VASP 6.6.1 calculations at the PBEsol level provide the work function and surface energy listed here for 17 films that contain nickel.

```
crystal           crystal structure    film  work function (eV)  surface energy (J/m²)
HfNiSi4(11-20)                 R-3m   3.7 Å                 4.3                  1.646
Al2Ni(11-20)                  P-3m1   8.3 Å                 4.4                  1.580
NiW(110)                     P4/mmm  11.2 Å                 4.5                  3.066
NiCu2Ag(010)                 P2_1/m   4.0 Å                 4.5                  1.687
InNi(110)                 CsCl type   8.8 Å                 4.5                  1.071
TiNi4Mo(110)                   C2/m  10.1 Å                 4.6                  2.874
Ni2Pd4Si3(010)                 Amm2  15.9 Å                 4.8                  2.131
Fe3NiPdPt(010)                 Amm2   3.7 Å                 4.8                  2.338
Ni3Pd2PtSi3(010)               Amm2  21.0 Å                 4.8                  1.996
MnFeNi2(110)                   Pmmm   6.0 Å                 4.8                  2.452
Ni2Ge(010)                     Pnma   5.7 Å                 4.9                  1.835
Al5Ni2IrRu2(110)               P4mm   4.2 Å                 4.9                  2.317
CoNiPdSi6(100)                 Imm2   5.7 Å                 4.9                  1.538
CoNiSi2(010)                 Pmn2_1  15.5 Å                 5.0                  2.924
Ni3Mo(100)                     Pmmn   6.3 Å                 5.1                  2.593
NiW3(111)                Cu3Au type  11.2 Å                 5.1                  3.090
NiS(101)                   P4_2/mmc   5.7 Å                 5.5                  0.479
```

With 3.090 J/m², NiW3(111) has the highest surface energy listed, while NiS(101) has the lowest at 0.479 J/m². Across the table, knowing the work function of a crystal says little about its surface energy.